Calculations with PBEsol in VASP 6.6.1 give the maximum shift of a host atom and density of states near the Fermi level of the 10 point defects in crystals that contain antimony listed in the table below.

<table>
<tr><th>crystal</th><th>crystal structure</th><th>defect</th><th>max. shift of a host atom (Å)</th><th>DOS within 0.4 eV of the Fermi level (states/eV per atom)</th></tr>
<tr><td>Ga3SbAsP</td><td>P3m1</td><td>Ga-on-As antisite, cell of 24 atoms</td><td>0.0</td><td>0.21</td></tr>
<tr><td>NiCuSb2</td><td>P-3m1</td><td>Cu-on-Ni antisite, cell of 36 atoms</td><td>0.1</td><td>0.39</td></tr>
<tr><td>SrAg4SbAs</td><td>R3m</td><td>Sr vacancy, cell of 27 atoms</td><td>0.1</td><td>0.22</td></tr>
<tr><td>Pt4Bi7Sb</td><td>R3</td><td>Sb-on-Pt antisite (next to 6 Bi), cell of 24 atoms</td><td>0.2</td><td>0.41</td></tr>
<tr><td>CoRuSi2Sb2</td><td>R3m</td><td>Ru-on-Sb antisite (next to 1 Co, 3 Ru and 6 Si), cell of 24 atoms</td><td>0.2</td><td>0.47</td></tr>
<tr><td>AlBSbN</td><td>P3m1</td><td>B vacancy, cell of 35 atoms</td><td>0.3</td><td>0.11</td></tr>
<tr><td>CdSnSb2</td><td>R3m</td><td>Sb vacancy (next to 1 Cd and 3 Sn), cell of 27 atoms</td><td>0.5</td><td>0.35</td></tr>
<tr><td>Ga3SbP2</td><td>P3m1</td><td>P vacancy (site 2 of 2), cell of 23 atoms</td><td>0.5</td><td>0.14</td></tr>
<tr><td>GeSb2Se4</td><td>R-3m</td><td>Se interstitial, cell of 29 atoms</td><td>0.8</td><td>0.43</td></tr>
<tr><td>Sb</td><td>R-3m</td><td>B interstitial, cell of 33 atoms</td><td>0.8</td><td>0.38</td></tr>
</table>

The density of states near the Fermi level spans a range from 0.11 states/eV per atom for the B vacancy in AlBSbN up to 0.47 states/eV per atom for the Ru-on-Sb antisite in CoRuSi2Sb2. The maximum shift of a host atom and the density of states near the Fermi level do not appear to be related in any clear way for these crystals.